## Table of band gap and density, crystals that contain cadmium

The table lists 20 crystals that contain cadmium with their band gap and density, calculated with PBEsol in VASP 6.6.1.

```json
[
  {"crystal": "MgGa3InCdO8", "structure": "R3m", "band gap (eV)": 1.901, "density (g/cm³)": 6.0},
  {"crystal": "CdSn3TeS3", "structure": "Pmm2", "band gap (eV)": 0.000, "density (g/cm³)": 5.8},
  {"crystal": "Mg2ZnCdS4", "structure": "R-3m", "band gap (eV)": 1.233, "density (g/cm³)": 4.2},
  {"crystal": "GaCd2AgO4", "structure": "I-4", "band gap (eV)": 0.000, "density (g/cm³)": 6.5},
  {"crystal": "In2CdAg5", "structure": "I4/mmm", "band gap (eV)": 0.000, "density (g/cm³)": 10.0},
  {"crystal": "AlGa2Cd3As3Se3", "structure": "Cm", "band gap (eV)": 0.471, "density (g/cm³)": 5.3},
  {"crystal": "ZnCdCu2Ag2", "structure": "Imm2", "band gap (eV)": 0.000, "density (g/cm³)": 9.1},
  {"crystal": "Na2Cd3Se2S2", "structure": "Cmm2", "band gap (eV)": 1.028, "density (g/cm³)": 4.3},
  {"crystal": "ScAlCdAu", "structure": "F-43m", "band gap (eV)": 0.000, "density (g/cm³)": 8.7},
  {"crystal": "KCd4As3", "structure": "R-3m", "band gap (eV)": 0.000, "density (g/cm³)": 5.8},
  {"crystal": "ZnCdW4O10", "structure": "Amm2", "band gap (eV)": 0.000, "density (g/cm³)": 8.1},
  {"crystal": "MgCd3S4", "structure": "P-43m", "band gap (eV)": 1.551, "density (g/cm³)": 4.2},
  {"crystal": "MgZnCd2Hg2O6", "structure": "Cm", "band gap (eV)": 0.000, "density (g/cm³)": 7.5},
  {"crystal": "SrCd2Bi2", "structure": "P-3m1", "band gap (eV)": 0.000, "density (g/cm³)": 7.7},
  {"crystal": "NaLaCd4P4", "structure": "P2/m", "band gap (eV)": 0.841, "density (g/cm³)": 5.5},
  {"crystal": "In4CdP4Se", "structure": "R3m", "band gap (eV)": 0.412, "density (g/cm³)": 5.0},
  {"crystal": "CdSe", "structure": "P4_2/mnm", "band gap (eV)": 0.652, "density (g/cm³)": 5.3},
  {"crystal": "ZnCd3Se4", "structure": "Pmc2_1", "band gap (eV)": 0.658, "density (g/cm³)": 5.6},
  {"crystal": "MgCd4S5", "structure": "I-4m2", "band gap (eV)": 1.346, "density (g/cm³)": 4.3},
  {"crystal": "Cd2Cu2Ag2GeSnSe8", "structure": "C2", "band gap (eV)": 0.000, "density (g/cm³)": 5.8}
]
```

Averaged over the 5 crystals that contain sulfur, the density is 4.6 g/cm³. Over the remaining crystals it is 6.8 g/cm³. The band gap and the density tend to move in opposite directions. An exception is MgGa3InCdO8: its band gap is larger than that of In4CdP4Se (1.901 eV against 0.412 eV), yet its density is higher (6.0 g/cm³ against 5.0 g/cm³).

It should be kept in mind that PBEsol usually gives band gaps smaller than those measured.